## Poisson's ratio, shear modulus and formation energy of crystals that contain tantalum

Below are calculated values of the Poisson's ratio, shear modulus and formation energy for 7 crystals that contain tantalum, obtained with optB88-vdW in SIESTA.

| crystal | structure | Poisson's ratio | shear modulus (GPa) | formation energy (eV/atom) |
|---|---|---|---|---|
| CaTaO3 | cubic perovskite | 0.3427 | 69 | -3.25 |
| TaBiBr8 | P2/m | 0.3009 | 9 | -1.17 |
| SrTaO3 | cubic perovskite | 0.2958 | 90 | -3.38 |
| TaNbAs2 | Imm2 | 0.2754 | 88 | -0.52 |
| TaPtSe4 | P-3m1 | 0.2682 | 24 | -0.54 |
| BaTaO3 | cubic perovskite | 0.2669 | 101 | -3.40 |
| TiTaN2 | Imm2 | 0.2338 | 194 | -1.70 |

On the whole, crystals with a higher Poisson's ratio tend to have a lower shear modulus, although the trend is not without exceptions. SrTaO3 and TaPtSe4 go against this tendency: with a Poisson's ratio of 0.2958, SrTaO3 exceeds TaPtSe4 (0.2682) in this respect, yet its shear modulus, 90 GPa, is higher than that of TaPtSe4, 24 GPa.

Of all the crystals listed, TiTaN2 has the highest shear modulus (194 GPa) and TaBiBr8 the lowest (9 GPa). Replacing one element by its heavier group neighbours raises the shear modulus at each step: CaTaO3 69 GPa, SrTaO3 90 GPa, BaTaO3 101 GPa. Although the Poisson's ratio is almost identical for TaPtSe4 (0.2682) and BaTaO3 (0.2669), the shear modulus is 24 GPa for the former and 101 GPa for the latter.